We calculate the density and lattice parameter a of 6 crystals of space group P6_3/mmc that contain gold with r2SCAN+SOC, running the unnamed code, and collect the results in this table. The mean atomic mass column needs only the formula of each crystal, not a calculation.

```json
[
  {"crystal": "LiAuSe", "density (g/cm³)": 7.75, "a (Å)": 4.366, "mean atomic mass (u)": 94.3},
  {"crystal": "LiAuTe", "density (g/cm³)": 7.70, "a (Å)": 4.613, "mean atomic mass (u)": 110.5},
  {"crystal": "MgAu3", "density (g/cm³)": 14.91, "a (Å)": 5.740, "mean atomic mass (u)": 153.8},
  {"crystal": "Li2AuP", "density (g/cm³)": 6.61, "a (Å)": 4.250, "mean atomic mass (u)": 60.5},
  {"crystal": "AuSn", "density (g/cm³)": 9.67, "a (Å)": 4.747, "mean atomic mass (u)": 157.8},
  {"crystal": "LiAuS", "density (g/cm³)": 7.20, "a (Å)": 4.180, "mean atomic mass (u)": 78.7}
]
```

A larger lattice parameter a generally goes with a higher mean atomic mass in this table. MgAu3 breaks the pattern relative to AuSn. Its lattice parameter a is larger (5.740 Å against 4.747 Å), while its mean atomic mass is lower (153.8 u against 157.8 u). MgAu3 has the largest lattice parameter a in the table, at 5.740 Å, and LiAuS has the smallest, at 4.180 Å. The series LiAuS 4.180 Å, LiAuSe 4.366 Å, LiAuTe 4.613 Å replaces one element by the next one down its group, and the lattice parameter a grows at every step.